The following table gives calculated maximum zone-centre phonon frequency without LO shift, elastic constant C13, elastic constant C11 and density for 6 crystals that contain zinc. The calculations used PET-MAD-S 1.6 as implemented in UPET.

| crystal | structure | max. phonon at Γ, no LO shift (cm⁻¹) | C13 (GPa) | C11 (GPa) | density (g/cm³) |
|---|---|---|---|---|---|
| MgZnSe2 | P3m1 | 294.1 | 33.3 | 83.2 | 4.188 |
| ZnHgTeSe | P3m1 | 203.1 | 28.4 | 72.3 | 6.760 |
| Zn3Hg3Se2S4 | P3m1 | 319.3 | 40.7 | 83.0 | 6.298 |
| MgZn3Bi2S | P4/mmm | 287.0 | 16.1 | 88.9 | 6.241 |
| Zn5HgTe3S3 | P3m1 | 320.6 | 33.3 | 88.3 | 5.559 |
| Zn2HgTe2Se | P3m1 | 191.9 | 29.9 | 74.0 | 6.392 |

Crystals with a higher elastic constant C13 generally have a higher maximum zone-centre phonon frequency without LO shift as well. Zn2HgTe2Se has a higher elastic constant C13 than MgZn3Bi2S (29.9 GPa against 16.1 GPa), yet its maximum zone-centre phonon frequency without LO shift is lower, at 191.9 cm⁻¹ against 287.0 cm⁻¹. These calculations do not show whether every crystal listed can actually be made. Some are known only on paper.